# Crystals of space group P3m1 that contain rhodium: volume per atom, elastic constant C12 and elastic constant C33

The table lists volume per atom, elastic constant C12 and elastic constant C33 for 16 crystals of space group P3m1 that contain rhodium. All values were calculated with PET-OMat-S in UPET.

| crystal | volume per atom (Å³) | C12 (GPa) | C33 (GPa) |
|---|---|---|---|
| NiRhRu | 13.0 | 157.5 | 447.0 |
| NiRhRu2 | 13.2 | 155.1 | 444.3 |
| Pt2RhIr | 15.0 | 193.3 | 386.2 |
| Co2RhRu | 12.6 | 145.1 | 380.3 |
| Co4NiRh | 11.6 | 112.8 | 366.8 |
| Co2NiRh | 11.8 | 129.7 | 363.4 |
| Co6Ni5Rh | 11.2 | 136.4 | 358.0 |
| NiPtRh2 | 13.9 | 160.7 | 354.9 |
| Al2RhIr | 14.7 | 90.4 | 352.1 |
| NiCuRh | 12.5 | 128.4 | 319.3 |
| Co2AgRh | 13.5 | 126.5 | 263.0 |
| Al6Pt3Rh | 16.1 | 108.6 | 260.1 |
| Ag2RhIr | 15.8 | 127.5 | 237.6 |
| Cu2AgRh | 14.0 | 123.2 | 230.4 |
| CoRhBiAs | 17.8 | 104.6 | 162.2 |
| FeRhBiAs | 18.7 | 43.9 | 126.7 |

A higher elastic constant C12 mostly goes with a higher elastic constant C33 in this table. Compare NiCuRh with Co4NiRh. NiCuRh has the higher elastic constant C12 (128.4 GPa against 112.8 GPa), but its elastic constant C33 is lower (319.3 GPa against 366.8 GPa). The highest elastic constant C33 is that of NiRhRu, at 447.0 GPa. The lowest elastic constant C33 is that of FeRhBiAs, at 126.7 GPa.